The table below lists electron affinity, minimum direct gap and ionisation energy for 8 films that contain bromine, all calculated with HSE06@PBE in GPAW 26.7.0. The crystal structures had been relaxed with LDA before these calculations.

```
crystal         crystal structure                    film  electron affinity (eV)  minimum direct gap (eV)  ionisation energy (eV)
Na4Br2O(001)               I4/mmm                   7.3 Å                   1.698                     3.77                    5.47
Y3C2Br(11-20)               P-3m1                   7.2 Å                   1.846                     1.12                    2.94
K2BrCl(10-10)                R-3m                   7.6 Å                   2.174                     3.82                    6.00
RbBr(110)               CsCl type                   5.6 Å                   1.228                     4.87                    6.10
RbGaBrF3(100)                   –  7 Å, Br at the surface                   2.330                     5.49                    7.82
NaYAsBr(11-20)                R3m                  12.4 Å                   2.235                     2.38                    4.59
Na2BrCl(11-20)               R-3m                  15.9 Å                   1.636                     5.28                    6.92
CsPbBr3(010)                 Pnma                   4.5 Å                   2.354                     4.06                    6.41
```

Between RbBr(110), at 1.228 eV, and CsPbBr3(010), at 2.354 eV, lie all other electron affinities of the table. No clear relation between ionisation energy and electron affinity appears in this table. Close in ionisation energy at 6.00 eV and 6.10 eV, K2BrCl(10-10) and RbBr(110) stand well apart in electron affinity, at 2.174 eV and 1.228 eV.